Computed density, bulk modulus and shear modulus for a set of crystals that contain sulfur

Calculations with PET-OMat-S+D3(BJ) in UPET yielded the density, bulk modulus and shear modulus of 10 crystals that contain sulfur, which are listed below.

| crystal | density (g/cm³) | bulk modulus (GPa) | shear modulus (GPa) |
|---|---|---|---|
| WMo3S8 (Cmcm) | 5.7 | 61 | 36.8 |
| Zn10TeSe3S6 (P1) | 4.8 | 68 | 30.2 |
| Sn4SeS7 (P3m1) | 4.7 | 36 | 22.6 |
| Sc2Sb2Te3S3 (Cm) | 5.1 | 34 | 20.6 |
| Al2GaIn3Se3S3 (Cm) | 4.4 | 31 | 18.1 |
| Sb6Te4Se3S2 (Cm) | 6.1 | 31 | 16.8 |
| AsPS3 (P2_1/c) | 3.1 | 20 | 16.2 |
| GeSn3Se6S2 (P-3m1) | 5.6 | 29 | 14.2 |
| BiSbS2Br2 (Pmn2_1) | 5.8 | 25 | 14.1 |
| SbAsS3 (C2/m) | 4.3 | 25 | 11.7 |

- Among the crystals considered, WMo3S8 has the highest shear modulus (36.8 GPa) and SbAsS3 the lowest (11.7 GPa).
- For most of the crystals, a higher bulk modulus goes together with a higher shear modulus.
- Not all crystals follow this pattern. The bulk modulus is higher for BiSbS2Br2 (25 GPa) than for AsPS3 (20 GPa), whereas the shear modulus of BiSbS2Br2 (14.1 GPa) is lower than that of AsPS3 (16.2 GPa).
- Those 4 crystals that contain antimony show a mean shear modulus of 15.8 GPa, whereas the others show 23.0 GPa.